## Values of density of states near the Fermi level and Fermi velocity across crystals that contain cobalt

For 8 crystals that contain cobalt, the density of states near the Fermi level and Fermi velocity were calculated with PBEsol using SIESTA and are given below. The structures used here were obtained from an earlier relaxation with PBE. The mean atomic mass is not a calculated result but follows from the chemical formula.

| crystal | DOS within 0.2 eV of the Fermi level (states/eV per atom) | mean Fermi velocity (×10⁵ m/s) | mean atomic mass (u) |
|---|---|---|---|
| La2CoNi (R3m) | 1.26 | 2.058 | 99 |
| CoNiCu2 (P2/m) | 1.08 | 2.488 | 61 |
| Fe2CoNi (P4mm) | 1.03 | 2.641 | 57 |
| AlCoAg (P3m1) | 0.80 | 2.954 | 65 |
| CoNiCu (P3m1) | 1.11 | 2.955 | 60 |
| FeCo2 (CdI2 type) | 1.01 | 3.054 | 58 |
| TaAlCoCu (P4mm) | 0.65 | 3.513 | 83 |
| NbAlCo2 (P4/mmm) | 0.75 | 3.728 | 59 |

In most cases, the Fermi velocity is lower where the density of states near the Fermi level is higher. The trend does not hold for CoNiCu and Fe2CoNi. Although the density of states near the Fermi level of CoNiCu is higher (1.11 states/eV per atom versus 1.03 states/eV per atom), its Fermi velocity, 2.955 ×10⁵ m/s, is higher than that of Fe2CoNi, 2.641 ×10⁵ m/s. The highest Fermi velocity belongs to NbAlCo2 (3.728 ×10⁵ m/s), the lowest to La2CoNi (2.058 ×10⁵ m/s). Crystals that contain nickel, 4 in number, average 2.535 ×10⁵ m/s in Fermi velocity, while the rest average 3.312 ×10⁵ m/s.